Table of elastic constant C33 and bulk modulus for crystals of three elements

We ran LDA calculations in VASP 6.6.1 for 9 crystals of three elements, and the table gives their elastic constant C33 and bulk modulus.

```
crystal	C33 (GPa)	bulk modulus (GPa)
Na2MgHg (P6_3/mmc)	33.49	26
Ga3As2N (P3m1)	193.69	90
Cu5AgCl6 (P3m1)	111.58	67
MgHgSe2 (P-4m2)	59.94	53
Si2SeS3 (P-3m1)	31.15	45
HfTiN2 (P4/mmm)	689.04	308
Al3InSb4 (P-4m2)	77.97	54
MgBe2As2 (P-3m1)	166.65	85
AlGa2As3 (P3m1)	151.01	75
```

HfTiN2 tops the table in elastic constant C33 with 689.04 GPa, while Si2SeS3 comes last with 31.15 GPa. In most pairs, the crystal with the higher elastic constant C33 also has the higher bulk modulus. An exception appears with Na2MgHg (elastic constant C33 33.49 GPa, bulk modulus 26 GPa) and Si2SeS3 (elastic constant C33 31.15 GPa, bulk modulus 45 GPa): the crystal with the higher elastic constant C33, Na2MgHg, has the lower bulk modulus.